The table lists the effective electron mass, band gap and effective hole mass of 7 crystals that contain gallium, which I calculated with HLE17 in VASP. Before these calculations, the structures were relaxed with r2SCAN.

\begin{tabular}{lrrr}
\hline
crystal & electron mass (mₑ) & band gap (eV) & hole mass (mₑ) \\
\hline
TaGaPt (half-Heusler) & 0.101 & 0.42 & 0.1 \\
GaInAu2S4 (I-4) & 0.106 & 0.55 & 0.3 \\
Al2GaSbAs2 (I-4m2) & 0.088 & 1.14 & 0.2 \\
Ga6AsN5 (P31m) & 0.149 & 1.40 & 0.4 \\
Al3Ga2As3P2 (R3m) & 0.159 & 1.68 & 0.3 \\
Mg2GaCuSe4 (I-42m) & 0.221 & 1.82 & 0.9 \\
Na2GaInS4 (I-4) & 0.446 & 3.05 & 1.0 \\
\hline
\end{tabular}

At the top of the range in band gap is Na2GaInS4 with 3.05 eV, at the bottom TaGaPt with 0.42 eV. Most crystals with a larger effective electron mass also have a larger band gap. Compared with Al2GaSbAs2, TaGaPt has a larger effective electron mass (0.101 mₑ against 0.088 mₑ) and still a band gap that is smaller (0.42 eV against 1.14 eV).